### Calculated ionisation energy, surface energy and mean nearest-neighbour distance for films with (11-20) faces

Below are the ionisation energy, surface energy and mean nearest-neighbour distance of 9 films with (11-20) faces. Each value comes from a PBEsol calculation carried out in the unnamed plane-wave code.

```
crystal             crystal structure    film  ionisation energy (eV)  surface energy (J/m²)  mean nearest-neighbour distance (Å)
Cs2TiBr3Cl3(11-20)                R3m   7.4 Å                     6.5                    0.1                                2.649
Li4CuAuSb2(11-20)                 R3m   6.8 Å                     3.7                    0.6                                2.602
NaAuSe(11-20)                P6_3/mmc   8.8 Å                     5.2                    0.2                                2.595
Mg3P2(11-20)                    P-3m1   8.3 Å                     4.4                    0.9                                2.544
Al2GaIn2As5(11-20)                R3m   8.3 Å                     5.1                    0.6                                2.491
Y2GaInN4(11-20)                  R-3m   6.7 Å                     3.6                    1.7                                2.104
Li2TaNbO6(11-20)                  R-3  10.3 Å                     7.1                    1.1                                1.888
NbSiC2(11-20)                     R3m   6.4 Å                     4.2                    1.9                                1.887
SiC2(11-20)                      P3m1   5.9 Å                     5.1                    1.6                                1.618
```

Of the crystals in the table, Cs2TiBr3Cl3(11-20) has the largest mean nearest-neighbour distance, at 2.649 Å, while SiC2(11-20) has the smallest, at 1.618 Å. Crystals with a higher surface energy tend to have a smaller mean nearest-neighbour distance. Not every pair fits, however. Compared with NaAuSe(11-20), Li4CuAuSb2(11-20) has the higher surface energy, 0.6 J/m² against 0.2 J/m², and still its mean nearest-neighbour distance of 2.602 Å is larger than the 2.595 Å of NaAuSe(11-20).